**Results for platinum-doped crystals: maximum gap near the Fermi level and maximum atomic spin moment**

This memo reports the maximum gap near the Fermi level and maximum atomic spin moment of 11 platinum-doped crystals. All values were calculated with HSE06 using VASP 6.6.1. The crystal structures used here had previously been relaxed with r2SCAN.

| crystal | crystal structure | defect | max. gap near the Fermi level (eV) | max. spin moment of an atom (μB) |
|---|---|---|---|---|
| RhBO3 | R-3c | Pt-doped, cell of 40 atoms | 1.5 | 0.61 |
| Ba6Ni5O15 | R32 | Pt-doped, cell of 26 atoms | 2.2 | 1.70 |
| GaN | wurtzite | Pt-doped, cell of 36 atoms | 1.7 | 1.48 |
| ZnS | P6_3mc | Pt-doped, cell of 32 atoms | 1.1 | 0.97 |
| BiFeO3 | R3c | Pt-doped, cell of 40 atoms | 1.9 | 4.12 |
| MgO | rock salt | Pt-doped, cell of 54 atoms | 3.0 | 1.35 |
| WO3 | P4/nmm | Pt-doped, cell of 32 atoms | 1.6 | 0.84 |
| SrNi4O8 | R-3m | Pt-doped, cell of 26 atoms | 0.8 | 1.69 |
| LiNbO3 | R3c | Pt-doped, cell of 40 atoms | 2.1 | 0.41 |
| ZnO | wurtzite | Pt-doped, cell of 36 atoms | 1.7 | 1.32 |
| Al2O3 | R-3c | Pt-doped, cell of 40 atoms | 2.5 | 0.60 |

The largest maximum gap near the Fermi level in the table belongs to Pt-doped MgO (3.0 eV). The smallest belongs to Pt-doped SrNi4O8 (0.8 eV). Comparing maximum gap near the Fermi level with maximum atomic spin moment across the table does not reveal a consistent trend.